Calculations with LDA in GPAW provide the ionisation energy, electron affinity and band gap of the 9 films that contain oxygen shown in the table below. These calculations start from structures that had already been relaxed with PBEsol.

```
crystal         crystal structure    film  ionisation energy (eV)  electron affinity (eV)  band gap (eV)
SnSiO4(100)                Pmn2_1   5.9 Å                    7.60                    6.35           1.25
SiGeO4(100)                Pmn2_1   8.3 Å                    7.17                    6.09           1.08
TiO2(001)                  rutile   5.9 Å                    7.14                    4.56           2.58
SrSb2O6(10-11)              P-31m   7.0 Å                    6.91                    4.84           2.06
Y2O3(0001)                  P-3m1  11.6 Å                    6.71                    2.56           4.16
ZnBeO2(110)                 I-42d   7.5 Å                    6.66                    3.97           2.69
LiInO2(11-20)                R-3m   6.4 Å                    5.91                    4.39           1.51
MgZnCdO3(100)                Imm2   8.3 Å                    5.89                    4.91           0.98
CaMgO4(001)                P2_1/c  10.3 Å                    4.89                    1.85           3.04
```

SnSiO4(100) stands at the upper end of the range, with an ionisation energy of 7.60 eV, and CaMgO4(001) at the lower end, with 4.89 eV. The table shows a broad tendency for the electron affinity to follow the ionisation energy: where the ionisation energy is higher, the electron affinity is usually larger too. Y2O3(0001) departs from this trend. Its ionisation energy is higher than that of MgZnCdO3(100) (6.71 eV against 5.89 eV), yet its electron affinity is smaller (2.56 eV against 4.91 eV).